Crystals with the half-Heusler structure that contain antimony compared by lattice parameter a and bulk modulus

Each row of the table belongs to one of 7 crystals with the half-Heusler structure that contain antimony and shows its lattice parameter a and bulk modulus, as UPET calculates them with PET-OMat-S.

```
crystal,a (Å),bulk modulus (GPa)
TaFeSb,5.95,175
VFeSb,5.79,150
NbFeSb,5.96,145
FeNiSb,5.87,113
TbNiSb,6.37,95
CdCuSb,6.37,70
LiMgSb,6.36,41
```

The lowest bulk modulus belongs to LiMgSb (41 GPa), the highest bulk modulus to TaFeSb (175 GPa). As a rule, the bulk modulus is lower where the lattice parameter a is larger. The tendency does not hold for TbNiSb and LiMgSb. Although TbNiSb has a larger lattice parameter a (6.37 Å against 6.36 Å), its bulk modulus is higher than that of LiMgSb (95 GPa against 41 GPa).